### Computed densities of states near the Fermi level of crystals that contain titanium

Using VASP 6.6.1 with r2SCAN, I obtained densities of states near the Fermi level for 10 crystals that contain titanium. These are listed in the table. Before these calculations, I had relaxed the crystal structures with PBE. I did not calculate the mean atomic mass. It is taken from the formula of each crystal.

| crystal | structure | DOS within 0.2 eV of the Fermi level (states/eV per atom) | mean atomic mass (u) |
|---|---|---|---|
| Ba2Ti2Te3Se3 | P-6m2 | 0.4 | 99.01 |
| TiTaW2N4 | P3m1 | 0.5 | 81.57 |
| TiTaPb2O6 | P4/mmm | 0.3 | 73.92 |
| TiAl4W | F222 | 0.6 | 56.61 |
| HfTiSi4 | Amm2 | 0.2 | 56.45 |
| Ti2TaVSi4 | Pmmm | 0.5 | 55.00 |
| Ti2Mo2CN | Imm2 | 0.8 | 52.28 |
| TiCoRuSi6 | I4mm | 0.4 | 41.82 |
| TiAl3Ni2 | P-3m1 | 0.8 | 41.03 |
| TiSi | Pnma | 0.3 | 37.98 |

I see no clear relation between the mean atomic mass and the density of states near the Fermi level in this table. The mean density of states near the Fermi level is 0.3 states/eV per atom for the 4 crystals that contain silicon and 0.6 states/eV per atom for those that do not.